Mean nearest-neighbour distance and Poisson's ratio computed for crystals of three elements

8 crystals of three elements were calculated with MACE-MPA-0 in MACE. The table gives their mean nearest-neighbour distance and Poisson's ratio.

| crystal | mean nearest-neighbour distance (Å) | Poisson's ratio |
|---|---|---|
| VSiO4 (I4_1md) | 1.80 | 0.2784 |
| TaMoC2 (P-3m1) | 2.23 | 0.3104 |
| Ca4CdO5 (Immm) | 2.40 | 0.2420 |
| FeCo5Pt6 (Cmmm) | 2.67 | 0.2997 |
| Nb2CuRu (P4/mmm) | 2.75 | 0.3497 |
| CsGaCl3 (cubic perovskite) | 2.83 | 0.3244 |
| Li12Bi3Sb (Pm-3m) | 2.88 | 0.1790 |
| Li2SnPb (P4/mmm) | 3.05 | 0.2998 |

Of all entries, Nb2CuRu reaches the highest Poisson's ratio (0.3497), while Li12Bi3Sb has the lowest (0.1790). The Poisson's ratio and the mean nearest-neighbour distance do not follow each other in any clear way here.